# Data set on point defects in crystals that contain phosphorus: substitution energy, change in volume per atom and distance to the site's neighbours

This section reports the substitution energy, change in volume per atom and distance to the site's neighbours of 11 point defects in crystals that contain phosphorus. The values were calculated with UPET 0.3.1, using PET-OMAD-S.

| crystal | crystal structure | defect | substitution energy (eV) | change in volume (%) | mean distance to neighbours (Å) |
|---|---|---|---|---|---|
| AlIn4Sb2P3 | R3m | Te-doped, cell of 30 atoms | -0.402 | 0.40 | 2.776 |
| AlGaSbP | R3m | Mg-doped, cell of 28 atoms | -0.177 | 0.95 | 2.623 |
| MoP | WC type | Te-doped, cell of 36 atoms | 3.254 | 2.37 | 2.589 |
| Al4AsP3 | Amm2 | Pb-doped, cell of 32 atoms | 1.983 | 1.89 | 2.631 |
| Al2AsP | R3m | S-doped, cell of 28 atoms | -0.551 | -0.29 | 2.449 |
| Ga2PN | P3m1 | Te-doped, cell of 36 atoms | 1.240 | 2.67 | 2.535 |
| Li2CuP | P6_3/mmc | Pb-doped, cell of 32 atoms | 2.716 | 6.34 | 2.869 |
| AlGa4P2N3 | R3m | Si-doped, cell of 30 atoms | 3.268 | 4.73 | 2.353 |
| AlGa3P4 | P-42m | Ge-doped, +2.4% biaxial strain in the (001) plane, cell of 32 atoms | 1.558 | 0.57 | 2.410 |
| Nb2PC | P6_3/mmc | Sc-doped, cell of 32 atoms | -0.625 | 0.39 | 2.252 |
| NiMoP | P-62m | As-doped, cell of 27 atoms | 1.291 | 1.13 | 2.289 |

A broad positive relation between change in volume per atom and substitution energy is observed: a larger change in volume per atom mostly goes with a higher substitution energy. Compare Te-doped Ga2PN and Pb-doped Al4AsP3: the change in volume per atom is larger for Te-doped Ga2PN (2.67 % against 1.89 %), whereas the substitution energy of Te-doped Ga2PN is lower (1.240 eV against 1.983 eV). This does not follow the tendency. The smallest change in volume per atom was calculated for S-doped Al2AsP, -0.29 %, whereas Pb-doped Li2CuP reaches the largest change in volume per atom in the set, 6.34 %.

Energies are given for neutral defects, with the pure elements as reference for the exchanged atoms.